Table of mean nearest-neighbour distance and formation energy for crystals that contain tungsten

Calculated mean nearest-neighbour distance and formation energy are given here for 7 crystals that contain tungsten. The method is r2SCAN, and the program is GPAW. A calculated crystal need not be one that can be made. Several of these exist only on paper.

| crystal | mean nearest-neighbour distance (Å) | formation energy (eV/atom) |
|---|---|---|
| TaW (CsCl type) | 2.799 | −0.093 |
| HfWSiC (R3m) | 2.291 | −0.318 |
| TiNbWC3 (P3m1) | 2.185 | −0.565 |
| W3Mo5N8 (P-6m2) | 2.153 | −0.407 |
| W2Mo2Si7Ge (P4mm) | 2.593 | −0.326 |
| WO3 (ReO3 type) | 1.897 | −2.278 |
| Ti3Al2W3C4 (P-3m1) | 2.225 | −0.563 |

Where the formation energy is higher, the mean nearest-neighbour distance is usually larger too. The tendency fails for HfWSiC and W2Mo2Si7Ge. The formation energy is −0.318 eV/atom for HfWSiC and −0.326 eV/atom for W2Mo2Si7Ge. The mean nearest-neighbour distance is 2.291 Å for HfWSiC and 2.593 Å for W2Mo2Si7Ge, so that of HfWSiC is smaller. At −0.093 eV/atom, TaW has the highest formation energy in the table. At the other end stands WO3, with −2.278 eV/atom.